## Films that contain nickel: maximum atomic spin moment, density of states near the Fermi level and work function

We calculate the maximum atomic spin moment, density of states near the Fermi level and work function of 11 films that contain nickel with vdW-DF, using SIESTA, and collect the results below. A prior PBEsol relaxation fixes the structures used here.

| crystal | crystal structure | film | max. spin moment of an atom (μB) | DOS within 0.2 eV of the Fermi level (states/eV per atom) | work function (eV) |
|---|---|---|---|---|---|
| MnNi3(311) | Cu3Au type | 6.3 Å | 4.0 | 1.230 | 4.046 |
| CoNiRu(010) | P2_1/m | 3.8 Å | 1.5 | 1.731 | 4.064 |
| CoNi6(100) | C2/m | 14.9 Å | 1.7 | 1.372 | 4.287 |
| AlFeNi2(110) | – | 8 Å, Fe at the surface | 3.0 | 0.890 | 4.308 |
| FeNi(110) | P4/mmm | 10.5 Å | 2.9 | 0.885 | 4.424 |
| Al2FeNi3(110) | – | 12 Å, Fe at the surface | 3.1 | 0.654 | 4.425 |
| Fe3Co2Ni(110) | P4/mmm | 8.0 Å | 2.9 | 0.702 | 4.585 |
| CoNi2(0001) | CdI2 type | 12.0 Å | 1.7 | 1.269 | 4.594 |
| CoNiB(110) | Fmmm | 7.1 Å | 1.2 | 0.979 | 4.616 |
| Fe3Ni(111) | Cu3Au type | 4.0 Å | 2.7 | 1.117 | 4.630 |
| Ni2Pd(001) | C2/c | 4.2 Å | 0.8 | 1.816 | 5.016 |

At 4.0 μB, the maximum atomic spin moment of MnNi3(311) is the largest in the set. Ni2Pd(001) has the smallest, 0.8 μB. A larger maximum atomic spin moment usually goes with a lower density of states near the Fermi level in this set. MnNi3(311) and FeNi(110) go the other way. MnNi3(311) has the larger maximum atomic spin moment, 4.0 μB against 2.9 μB, and still its density of states near the Fermi level is higher, 1.230 states/eV per atom against 0.885 states/eV per atom. CoNi6(100) also breaks the pattern. It has the larger maximum atomic spin moment (1.7 μB against 1.2 μB for CoNiB(110)), yet its density of states near the Fermi level is higher (1.372 states/eV per atom against 0.979 states/eV per atom). The 5 crystals that contain iron have a mean maximum atomic spin moment of 2.9 μB, the others 1.8 μB.